## Calculated formation energy, elastic constant C33, Poisson's ratio and effective electron mass of crystals of four elements

This table lists 7 crystals of four elements together with their formation energy, elastic constant C33, Poisson's ratio and effective electron mass, each computed with r2SCAN as implemented in the unnamed code.

```
crystal     structure  formation energy (eV/atom)  C33 (GPa)  Poisson's ratio  electron mass (mₑ)
CsScMo2O8       P-3m1                     −2.5991      26.41           0.2341                 1.2
Y2Sc5AlN8      P4/mmm                     −1.9116     411.28           0.2030                 0.3
Y3Sc2InN6        P3m1                     −1.6625     365.87           0.2312                 0.4
YSc2InN4       I4/mmm                     −1.4908     339.30           0.2300                 0.4
Ca2GaAgSe4      I-42m                     −1.2428      52.54           0.4373                 0.2
Zn5CdTe5S        P3m1                     −0.5725     102.74           0.3089                 0.2
GaInHgTe4         I-4                     −0.3874      41.13           0.2719                 0.1
```

A larger effective electron mass is, for the most part, accompanied by a lower formation energy. One exception is YSc2InN4 relative to Y2Sc5AlN8. The effective electron mass is 0.4 mₑ for YSc2InN4 and 0.3 mₑ for Y2Sc5AlN8, but the formation energy of YSc2InN4, −1.4908 eV/atom, is higher than the −1.9116 eV/atom of Y2Sc5AlN8.

A mean effective electron mass of 0.6 mₑ is obtained for the 4 crystals that contain scandium, as opposed to 0.2 mₑ for the rest of the set. The effective electron mass is largest for CsScMo2O8, at 1.2 mₑ, and smallest for GaInHgTe4, at 0.1 mₑ.